Here are calculated values for 7 crystals of three elements, covering volume per atom, minimum direct gap, minimum optical phonon frequency and density, obtained with BLYP+D3 using SIESTA 5.4.2.

| crystal | volume per atom (Å³) | minimum direct gap (eV) | min. optical phonon at Γ (cm⁻¹) | density (g/cm³) |
|---|---|---|---|---|
| Ca2I3Br (P3m1) | 38.9 | 4.31 | 27.16 | 3.85 |
| Sr2I3Br (P3m1) | 43.5 | 4.17 | 29.60 | 4.04 |
| MgCdCl4 (C2/m) | 23.7 | 3.89 | 71.26 | 3.25 |
| ZnCdCl4 (C2/m) | 23.1 | 3.76 | 59.44 | 3.83 |
| CdHgCl4 (C2/m) | 25.0 | 2.79 | 37.55 | 5.04 |
| Zn5TeC2 (P-62m) | 16.9 | 0.76 | 55.94 | 5.88 |
| ZnCd2Te3 (Cm) | 33.8 | 0.59 | 11.44 | 5.52 |

Crystals with a higher minimum optical phonon frequency tend to have a smaller volume per atom, though the trend is not strict. This does not hold for Sr2I3Br and ZnCd2Te3: the minimum optical phonon frequency of Sr2I3Br is higher (29.60 cm⁻¹ compared with 11.44 cm⁻¹), but its volume per atom is larger, 43.5 Å³ against 33.8 Å³. Averaged over the 3 entries that contain chlorine, the minimum optical phonon frequency is 56.08 cm⁻¹, while the remaining crystals average 31.04 cm⁻¹. MgCdCl4 has the highest minimum optical phonon frequency in the table at 71.26 cm⁻¹, while ZnCd2Te3 has the lowest at 11.44 cm⁻¹.